Computed formation energy and volume per atom for crystals of space group Pnma that contain oxygen

The table lists the formation energy and volume per atom of 12 crystals of space group Pnma that contain oxygen, calculated with PBE+U in VASP 6.6.1. The column of mean atomic mass is derived from the formula alone.

```
crystal   formation energy (eV/atom)  mean atomic mass (u)  volume per atom (Å³)
KFeSnO4                        -1.82                    40                 20.54
VWO5                           -2.26                    45                 16.76
CaFeGeO4                       -2.43                    33                 13.58
VSO4F                          -2.31                    24                 12.87
SrYNiO4                        -2.68                    43                 12.82
ZnCoGeO4                       -1.77                    37                 11.50
SrNi2O4                        -1.59                    38                 11.10
MgFeSiO4                       -2.77                    25                 11.07
CrInO3                         -2.13                    43                 11.04
MnCdFeO4                       -1.67                    41                 11.00
DyNiO3                         -2.52                    54                 10.94
CdCoRhO4                       -1.21                    48                 10.42
```

The data give no clear link between the volume per atom and the formation energy. The highest formation energy belongs to CdCoRhO4 (-1.21 eV/atom), the lowest to MgFeSiO4 (-2.77 eV/atom).